Calculated formation energy, density of states near the Fermi level and volume per atom for crystals that contain titanium

For 6 crystals that contain titanium, the formation energy, density of states near the Fermi level and volume per atom were computed at the r2SCAN level with GPAW 26.7.0. The table gives the results. The mean atomic mass listed here is derived from the formula rather than calculated.

```
crystal,structure,formation energy (eV/atom),DOS within 0.2 eV of the Fermi level (states/eV per atom),volume per atom (Å³),mean atomic mass (u)
Ti2N,rutile,-1.4457,0.5,12.329,36.58
ZrTi2C3,P-3m1,-0.9850,0.1,11.133,37.17
Ti4Si3Ge,P2/m,-0.5111,0.5,14.861,43.54
TiMoSi2,Pmm2,-0.3646,0.4,14.540,50.00
TiTaAl3Co3,R-3m,-0.2006,0.5,13.326,60.82
TiRuGe,P-62m,-0.6852,0.6,14.940,73.86
```

No crystal in the table exceeds the density of states near the Fermi level of TiRuGe, and none falls below that of ZrTi2C3. In most pairs of crystals, the one with the higher density of states near the Fermi level also has the larger volume per atom. Compare Ti2N and TiMoSi2: the density of states near the Fermi level is 0.5 states/eV per atom for Ti2N and 0.4 states/eV per atom for TiMoSi2, while the volume per atom is 12.329 Å³ and 14.540 Å³. Against the tendency, the volume per atom of Ti2N is smaller.